# The band gap, electron affinity and ionisation energy of films with (11-20) faces from calculation

Below are the band gap, electron affinity and ionisation energy of 7 films with (11-20) faces, obtained from revPBE calculations in GPAW. All structures were first relaxed with LDA and then used for these calculations.

| crystal | crystal structure | film | band gap (eV) | electron affinity (eV) | ionisation energy (eV) |
|---|---|---|---|---|---|
| LiTaO3(11-20) | R3c | 10.2 Å | 3.39 | 3.4 | 6.77 |
| ZnCdSe2(11-20) | R3m | 8.1 Å | 1.83 | 3.8 | 5.59 |
| CdHgSeS(11-20) | P3m1 | 6.3 Å | 1.67 | 3.9 | 5.61 |
| Al2BiAs(11-20) | R3m | 4.2 Å | 1.56 | 3.4 | 5.00 |
| AlGaPN(11-20) | P3m1 | 8.6 Å | 1.36 | 3.5 | 4.81 |
| BeGeAs2(11-20) | R3m | 3.8 Å | 0.99 | 4.1 | 5.13 |
| Si3GeSnC3(11-20) | P3m1 | 8.3 Å | 0.17 | 4.1 | 4.23 |

Ordered by band gap, the crystals fall roughly into the reverse order of electron affinity. Compared with Al2BiAs(11-20), ZnCdSe2(11-20) has a larger band gap (1.83 eV against 1.56 eV) but a larger electron affinity (3.8 eV against 3.4 eV), contrary to the trend.